I calculated the formation energy and linear thermal expansion coefficient at 300 K for 6 crystals that contain nickel with PBEsol, using VASP, and put the results in the table below.

```
crystal	structure	formation energy (eV/atom)	linear thermal expansion at 300 K (×10⁻⁶/K)
MgInNi2	Heusler	-0.215	14.6
NiSe	NiAs type	-0.299	14.2
LiNi2Sn	Heusler	-0.298	13.4
ScAl2Ni3	P-3m1	-0.632	12.6
TaAlNi2	Heusler	-0.476	9.9
Al3NiRu2	P-3m1	-0.708	8.2
```

- Going up in linear thermal expansion coefficient at 300 K, the formation energy mostly goes up as well: a larger linear thermal expansion coefficient at 300 K tends to come with a higher formation energy.
- A case that breaks the pattern is NiSe. Its linear thermal expansion coefficient at 300 K is larger than that of LiNi2Sn (14.2 ×10⁻⁶/K vs. 13.4 ×10⁻⁶/K), and still its formation energy is lower, -0.299 eV/atom against -0.298 eV/atom for LiNi2Sn.
- Averaged over the 3 crystals that contain aluminium, the formation energy is -0.605 eV/atom, compared with -0.271 eV/atom for the others.
- At the top end for formation energy is MgInNi2 with -0.215 eV/atom. At the bottom is Al3NiRu2 with -0.708 eV/atom.